Computed minimum direct gap, effective electron mass and electron affinity of single layers

Calculations with LDA in VASP gave the minimum direct gap, effective electron mass and electron affinity shown here. The table contains 10 single layers. The structures used here come from an earlier relaxation with PBEsol.

| crystal | minimum direct gap (eV) | electron mass (mₑ) | electron affinity (eV) |
|---|---|---|---|
| CuSbBr4 | 0.6 | 0.335 | 4.53 |
| BiCl3 | 3.3 | 0.700 | 4.60 |
| AsCl3 | 3.1 | 0.619 | 4.51 |
| NaSbBr4 | 2.1 | 0.445 | 4.97 |
| In2S3 | 1.7 | 0.245 | 4.45 |
| LiSbBr4 | 2.1 | 0.361 | 4.83 |
| AgSbBr4 | 1.3 | 0.395 | 4.84 |
| Bi2S3 | 1.5 | 0.264 | 4.69 |
| InCl3 | 3.9 | 0.706 | 4.45 |
| SbCl3 | 2.8 | 0.664 | 4.57 |

The largest value of the minimum direct gap is 3.9 eV, for InCl3. The smallest is 0.6 eV, for CuSbBr4. The effective electron mass mostly rises with the minimum direct gap. Crystals with a larger minimum direct gap usually show a larger effective electron mass. In2S3 and CuSbBr4 form an exception. The minimum direct gap of In2S3 is 1.7 eV, against 0.6 eV for CuSbBr4. The effective electron mass of In2S3 is 0.245 mₑ, which is smaller than the 0.335 mₑ of CuSbBr4.